Calculated values of distance to the site's neighbours and change in volume per atom for 9 point defects in crystals that contain lithium are collected in the table. All calculations used SevenNet-l3i5 and were run in SevenNet.

```
crystal	crystal structure	defect	mean distance to neighbours (Å)	change in volume (%)
LiYS2	R-3m	25% Ti	2.5790	-5.1
LiCl	R-3m	6.25% S, +1% biaxial strain in the (111) plane	2.5463	1.2
Li2Zn2AsP	R3m	Si-doped, +1.2% biaxial strain in the (0001) plane, cell of 24 atoms	2.5340	0.6
NaLi2PS4	I-4	Te-doped, cell of 32 atoms	2.4997	1.9
Li8SnO6	R-3	12.5% Pb	2.4159	19.7
RbLi2H3	P-3m1	12.5% Mg	2.1687	3.1
LiBO2	I-42d	12.5% Zn	1.8993	7.5
NaLi3C4	Pmm2	P-doped, cell of 32 atoms	1.6189	2.7
Ca3LiMgB3N6	R-3m	C-doped, cell of 28 atoms	1.4389	2.1
```

The smallest distance to the site's neighbours, 1.4389 Å, belongs to C-doped Ca3LiMgB3N6, and the largest, 2.5790 Å, to LiYS2 with 25% Ti. Ordered by distance to the site's neighbours, the crystals fall roughly into the reverse order of change in volume per atom. Compared with C-doped Ca3LiMgB3N6, Li8SnO6 with 12.5% Pb has a larger distance to the site's neighbours (2.4159 Å against 1.4389 Å) but a larger change in volume per atom (19.7 % against 2.1 %), contrary to the trend.